# Calculated electron affinity and minimum direct gap of films that contain phosphorus

The table below lists the electron affinity and minimum direct gap of 11 films that contain phosphorus, calculated with PBE0@PBE in GPAW. The crystal structures used in these calculations had previously been relaxed with PBE.

\begin{tabular}{lrrrr}
\hline
crystal & crystal structure & film & electron affinity (eV) & minimum direct gap (eV) \\
\hline
Ga3In2P5(100) & Imm2 & 4.0 Å & 3.153 & 3.20 \\
LiPS3(110) & C2/m & 16.9 Å & 3.675 & 3.91 \\
AlGa4P5(100) & Imm2 & 3.9 Å & 3.121 & 3.40 \\
LiZnP(110) & half-Heusler & 14.2 Å & 2.469 & 2.81 \\
K3P(0001) & P6\_3/mmc & 15.2 Å & 1.530 & 1.48 \\
GaP(10-10) & wurtzite & 6.7 Å & 3.154 & 3.05 \\
GaInAsP(11-20) & P3m1 & 6.2 Å & 3.796 & 2.64 \\
AlP(10-10) & wurtzite & 16.8 Å & 3.265 & 3.36 \\
InP(110) & zinc blende & 16.9 Å & 3.783 & 2.13 \\
RuP4(010) & P-1 & 13.2 Å & 4.547 & 1.69 \\
AlGa2P3(100) & Cmc2\_1 & 5.8 Å & 3.916 & 2.94 \\
\hline
\end{tabular}

For the crystals listed, the minimum direct gap gives no reliable indication of the electron affinity. No crystal in the table exceeds the electron affinity of RuP4(010), which is 4.547 eV, and none falls below that of K3P(0001), which is 1.530 eV.